Calculated defect formation energy, maximum shift of a host atom and density of states near the Fermi level of carbon interstitials

Calculations with PBE in the unnamed plane-wave code provided the defect formation energy, maximum shift of a host atom and density of states near the Fermi level of 10 carbon interstitials, which are presented in the following table.

```
crystal,crystal structure,defect,defect formation energy (eV),max. shift of a host atom (Å),DOS within 0.4 eV of the Fermi level (states/eV per atom)
BaBiO3,C2/m,"C interstitial, cell of 31 atoms",0.980,1.1,0.043
Si4GeSnC4,Cm,"C interstitial, cell of 31 atoms",2.956,0.4,0.063
Nb3CN2,Amm2,"C interstitial, cell of 31 atoms",2.862,0.2,0.270
Nb2AlC,P6_3/mmc,"C interstitial, cell of 33 atoms",0.929,0.2,0.383
RuWN2,P3m1,"C interstitial, cell of 33 atoms",4.976,0.5,0.477
W2SiC,P6_3/mmc,"C interstitial, cell of 33 atoms",0.725,0.2,0.502
Zr3Mo3Bi2,R32,"C interstitial, cell of 33 atoms",0.562,0.3,0.675
Mn3Fe3Ge2,Amm2,"C interstitial, cell of 33 atoms",0.062,0.1,0.912
Zr3Au,Pm-3n,"C interstitial, cell of 33 atoms",1.199,0.4,0.966
Fe,I4/mmm,"C interstitial, cell of 33 atoms",0.278,0.1,1.224
```

- With a defect formation energy of 4.976 eV, the C interstitial in RuWN2 stands at the top of the set. The C interstitial in Mn3Fe3Ge2 stands at the bottom, with 0.062 eV.
- For most pairs of crystals in the table, the one with the higher defect formation energy also has the larger maximum shift of a host atom.
- An exception is the C interstitial in Si4GeSnC4. Its defect formation energy (2.956 eV) is higher than that of the C interstitial in BaBiO3 (0.980 eV), yet its maximum shift of a host atom, 0.4 Å, is smaller than the 1.1 Å of the C interstitial in BaBiO3.

Only neutral defects are considered, and the energies refer to exchange of atoms with the pure elements.